## Computed volume per atom and density for a set of crystals that contain aluminium

Here we compare 19 crystals that contain aluminium in terms of their volume per atom and density. The values were computed with PET-OMat-S, using UPET. It should be kept in mind that the mean atomic mass follows from the formula alone and is not a computed result.

```
crystal              volume per atom (Å³)  density (g/cm³)  mean atomic mass (u)
AlIn4As5 (Cm)                      28.361              5.0                    86
AlGa3Sb2As2 (Cm)                   26.987              4.8                    79
Al2Ga3In5As10 (Pm)                 26.560              5.0                    79
Al2S3 (I4_1md)                     24.550              2.0                    30
La2TiAlSe6 (Fm-3m)                 24.417              5.6                    83
AlInCu2Se4 (I-4)                   23.714              5.1                    73
Lu2AlAs3 (P-6m2)                   22.231              7.5                   100
CaAl2Ge2 (P-3m1)                   21.931              3.6                    48
La2Al6AgAu (P4mm)                  21.172              5.8                    74
Al2Ga2B3As7 (I-4m2)                19.211              4.6                    54
AlGa3P2N2 (P3m1)                   16.026              4.2                    41
TiNb2Al9 (C2/m)                    15.979              4.1                    40
Al6Co2RhRu3 (Cmmm)                 12.944              7.3                    57
AlGaAg2O4 (P-6m2)                  11.921              6.6                    47
HfNbAl3C4 (P-6m2)                  11.601              6.4                    44
Mg3Al2N4 (C2/c)                    11.064              3.1                    20
Al2GaN3 (Cm)                       10.998              4.2                    28
NaAlO2 (R-3m)                       9.765              3.5                    20
Al2GaN3 (P-3m1)                     8.851              5.2                    28
```

Of the crystals in the table, AlIn4As5 has the largest volume per atom, at 28.361 Å³, and Al2GaN3 (P-3m1) the smallest, at 8.851 Å³. Crystals with a larger volume per atom mostly show a higher mean atomic mass too, even if a few do not follow this pattern. The tendency breaks down for Al2S3 and Al6Co2RhRu3: Al2S3 has the larger volume per atom of the two (24.550 Å³ against 12.944 Å³), yet its mean atomic mass (30 u) is lower than that of Al6Co2RhRu3 (57 u). Although Al2S3 and La2TiAlSe6 share nearly the same volume per atom (24.550 Å³ versus 24.417 Å³), they differ clearly in mean atomic mass, at 30 u and 83 u.